# Calculated density and volume per atom of crystals that contain zinc

This table covers 11 crystals that contain zinc. The columns give density and volume per atom, calculated with Stillinger-Weber in LAMMPS 22 Jul 2025. The mean atomic mass comes from the formula, not from the calculations.

| crystal | density (g/cm³) | volume per atom (Å³) | mean atomic mass (u) |
|---|---|---|---|
| Zn2SeS (I-42m) | 4.7 | 21.43 | 60.45 |
| ZnSe (P3m1) | 5.3 | 22.77 | 72.18 |
| ZnCd4Se2S3 (Imm2) | 5.1 | 24.81 | 76.91 |
| Zn2HgSeS2 (Cm) | 5.8 | 22.61 | 79.07 |
| Zn8Hg2Te4SeS5 (R3m) | 5.7 | 24.32 | 83.69 |
| Zn5HgTe3S3 (P3m1) | 5.6 | 25.01 | 83.87 |
| ZnCd2TeSeS (Pmn2_1) | 5.4 | 26.88 | 88.14 |
| Zn3CdTe4 (P-4m2) | 5.7 | 29.71 | 102.37 |
| Zn4Hg4Te3SeS4 (P3m1) | 6.6 | 25.97 | 103.37 |
| Zn2CdHg5Se4S4 (Amm2) | 7.0 | 25.15 | 105.64 |
| Zn2Hg6Te6SeS (R3m) | 7.6 | 30.36 | 138.18 |

- Zn2Hg6Te6SeS has the largest volume per atom in the table, 30.36 Å³. The smallest volume per atom belongs to Zn2SeS, with 21.43 Å³.
- Sorted by mean atomic mass, the crystals show a mostly rising volume per atom. A crystal with a higher mean atomic mass usually has a larger volume per atom.
- Compare Zn2CdHg5Se4S4 and ZnCd2TeSeS. For Zn2CdHg5Se4S4, the mean atomic mass is 105.64 u, for ZnCd2TeSeS it is 88.14 u. So the mean atomic mass of Zn2CdHg5Se4S4 is higher. But the volume per atom of Zn2CdHg5Se4S4, 25.15 Å³, is smaller than that of ZnCd2TeSeS, 26.88 Å³.
- Of the crystals in the table, 6 contain tellurium. Mean volume per atom of this group: 27.04 Å³. Mean volume per atom of the others: 23.35 Å³.